### Calculated values: maximum shift of a host atom and defect formation energy of fluorine interstitials

Here are maximum shift of a host atom and defect formation energy of 20 fluorine interstitials. Every number comes from an r2SCAN calculation in the unnamed plane-wave code.

```
crystal     crystal structure                            defect  max. shift of a host atom (Å)  defect formation energy (eV)
SiC                    P6_3mc  F interstitial, cell of 33 atoms                            0.1                           2.3
ThAgPO                 P4/nmm  F interstitial, cell of 33 atoms                            0.2                          -1.5
InGaZnO4                  R3m  F interstitial, cell of 29 atoms                            0.2                           0.3
AlP                  wurtzite  F interstitial, cell of 37 atoms                            0.3                          -1.9
Ga3Sb2As                 Imm2  F interstitial, cell of 31 atoms                            0.3                          -2.0
Ga7Sb4As3                  Cm  F interstitial, cell of 29 atoms                            0.3                          -2.2
Ga3AsN2                Cmc2_1  F interstitial, cell of 37 atoms                            0.3                          -1.0
CdO                 rock salt  F interstitial, cell of 33 atoms                            0.3                           0.9
BaCuAs               P6_3/mmc  F interstitial, cell of 25 atoms                            0.4                          -4.0
Ta2F                     Fmmm  F interstitial, cell of 37 atoms                            0.4                          -1.0
Ca3SnSe4                 Pmmm  F interstitial, cell of 33 atoms                            0.4                          -3.1
CsCl                CsCl type  F interstitial, cell of 33 atoms                            0.4                          -0.6
SiGeO4                     C2  F interstitial, cell of 37 atoms                            0.5                           0.1
GeBi2O5                Cmc2_1  F interstitial, cell of 33 atoms                            0.9                          -0.8
ZnF2                 P4_2/mnm  F interstitial, cell of 25 atoms                            0.9                           1.2
Si4GeC                   P3m1  F interstitial, cell of 25 atoms                            1.0                          -3.0
K3Ta2NbO9              P4/mmm  F interstitial, cell of 31 atoms                            1.2                           0.8
Mg2ZnCdO4              P4/mmm  F interstitial, cell of 33 atoms                            1.2                          -0.2
InN                 rock salt  F interstitial, cell of 33 atoms                            1.7                           1.7
BeCd3Se2S2               Cmm2  F interstitial, cell of 33 atoms                            2.0                          -1.9
```

Defect formation energy ranges from -4.0 eV for the F interstitial in BaCuAs to 2.3 eV for the F interstitial in SiC. In this set, maximum shift of a host atom does not follow defect formation energy in any clear way. For the 4 entries that contain arsenic, the average defect formation energy comes to -2.3 eV, and for the remainder to -0.4 eV. The energies are for neutral defects, and atoms added or removed are exchanged with the pure elements.